# Calculated values: density of states near the Fermi level and formation energy of crystals that contain carbon

Calculation setup: LDA, code Quantum ESPRESSO. The table gives density of states near the Fermi level and formation energy for 15 crystals that contain carbon. The average atomic mass column is taken from the chemical formula, not computed.

```
crystal          DOS within 0.2 eV of the Fermi level (states/eV per atom)  formation energy (eV/atom)  mean atomic mass (u)
GePb5C4 (R3m)                                                         0.19                      1.3283                   116
Ta3C2 (R3m)                                                           0.42                     −0.6038                   113
PbC (NiAs type)                                                       0.47                      1.9542                   110
TaC (WC type)                                                         0.78                     −0.2508                    96
Hf3CN2 (P-3m1)                                                        0.26                     −1.8395                    96
Ta2NbC3 (P-3m1)                                                       0.30                     −0.6677                    82
ZrHf2CN2 (Imm2)                                                       0.26                     −1.8422                    81
WMo2C3 (P-6m2)                                                        0.19                     −0.2322                    69
TaSiC2 (P3m1)                                                         0.50                      0.1136                    58
TaSiC2 (P-4m2)                                                        0.24                      0.0503                    58
TiNb2WC4 (P3m1)                                                       0.55                     −0.0432                    58
Ga4C (Pm-3m)                                                          0.43                      0.6908                    58
Si2Ge5C (P3m1)                                                        0.08                      0.2903                    54
TiMo3C4 (P3m1)                                                        0.48                      0.0504                    48
Sc3CoC4 (Immm)                                                        0.38                     −0.5756                    30
```

The formation energy of PbC is the highest in the set (1.9542 eV/atom), and that of ZrHf2CN2 is the lowest (−1.8422 eV/atom). I see no consistent connection between mean atomic mass and formation energy in these data.